## Results for crystals of three elements: effective hole mass and density

The following values of effective hole mass and density were obtained from r2SCAN calculations in VASP 6.6.1 for 7 crystals of three elements.

| crystal | structure | hole mass (mₑ) | density (g/cm³) |
|---|---|---|---|
| RbICl2 | R-3m | 1.4 | 3.497 |
| Mg4CdTe5 | R3m | 0.4 | 4.136 |
| Al4SbAs3 | Cm | 0.3 | 3.860 |
| BaSbH | R3m | 0.3 | 4.674 |
| Al2B3Sb5 | C2 | 0.2 | 5.174 |
| KPbBr3 | cubic perovskite | 0.2 | 3.891 |
| AlIn4As5 | R3m | 0.1 | 5.233 |

As a general tendency, the density is lower where the effective hole mass is larger. One exception concerns BaSbH and KPbBr3. The effective hole mass is larger for BaSbH (0.3 mₑ) than for KPbBr3 (0.2 mₑ), while the density of BaSbH, at 4.674 g/cm³, is higher than that of KPbBr3, at 3.891 g/cm³. For the 3 crystals that contain aluminium, the density averages 4.756 g/cm³. The other crystals average 4.050 g/cm³.